This table contains 12 crystals of three elements. Their Poisson's ratio and elastic constant C12 were computed in SevenNet with SevenNet-l3i5.

| crystal | structure | Poisson's ratio | C12 (GPa) |
|---|---|---|---|
| RbSnF3 | cubic perovskite | 0.3295 | 23 |
| Be2Cd3Te5 | R3m | 0.3352 | 30 |
| HfVO4 | I4_1md | 0.3082 | 34 |
| ThAsTe | P4/nmm | 0.3429 | 54 |
| CoCu5Sn6 | R-3 | 0.3912 | 80 |
| BaNbO3 | cubic perovskite | 0.2992 | 97 |
| TaCo2Cu | P4/mmm | 0.3574 | 102 |
| Ti2MnRu | P4/mmm | 0.4159 | 142 |
| Sc2ZnO4 | R3m | 0.3330 | 145 |
| CrMoN2 | P-3m1 | 0.3149 | 197 |
| Zr2HfN3 | I4/mmm | 0.2871 | 217 |
| Ti3NbN4 | P4/mmm | 0.3243 | 258 |

Of all entries, Ti3NbN4 has the highest elastic constant C12, at 258 GPa, while RbSnF3 has the lowest, at 23 GPa. No consistent trend of the Poisson's ratio with the elastic constant C12 could be identified in the table. The mean elastic constant C12 is 224 GPa for the 3 crystals that contain nitrogen and 79 GPa for all others.